**Table of band gaps for crystals of space group P6_3/mmc**

The following table gives calculated values for 20 crystals of space group P6_3/mmc: the band gaps, obtained with HSE06 in VASP 6.6.1. The structures used here come from an earlier relaxation with r2SCAN. Of the listed quantities, the mean atomic mass is the one that does not depend on the calculations, since the formula determines it.

| crystal | band gap (eV) | mean atomic mass (u) |
|---|---|---|
| RbNiCl3 | 4.0 | 50 |
| RbCoCl3 | 3.1 | 50 |
| BaMnO3 | 2.8 | 48 |
| LiTaO2 | 2.7 | 55 |
| LaSeF | 2.7 | 79 |
| LiNbO2 | 2.4 | 33 |
| NaTaO2 | 2.4 | 59 |
| YFeO3 | 2.1 | 39 |
| KTaO2 | 2.0 | 63 |
| MgMoN2 | 1.3 | 37 |
| Si | 1.0 | 28 |
| K3Sb | 1.0 | 60 |
| CaCuAs | 0.6 | 60 |
| BaCuSb | 0.2 | 108 |
| TaPbS2 | 0.0 | 113 |
| Sn | 0.0 | 119 |
| HgSe | 0.0 | 140 |
| Na3Bi | 0.0 | 69 |
| TlSe | 0.0 | 142 |
| Ag2AuSn3 | 0.0 | 128 |

- The band gap drops steadily down the group, as the series LiTaO2 2.7 eV, NaTaO2 2.4 eV, KTaO2 2.0 eV shows.
- The band gap mostly runs against the mean atomic mass: crystals with a higher mean atomic mass generally show a smaller band gap.
- Compare LiTaO2 with Si: the mean atomic mass is higher for LiTaO2 (55 u) than for Si (28 u), while the band gap of LiTaO2 (2.7 eV) is larger than that of Si (1.0 eV). This is an exception to the tendency.
- Compare NaTaO2 and CaCuAs. With a mean atomic mass of 59 u and 60 u, they are almost alike in this respect, yet the band gap is 2.4 eV for NaTaO2 and 0.6 eV for CaCuAs.
- Among the crystals, 6 contain oxygen. Their mean band gap is 2.4 eV, while the other crystals have a mean of 1.0 eV.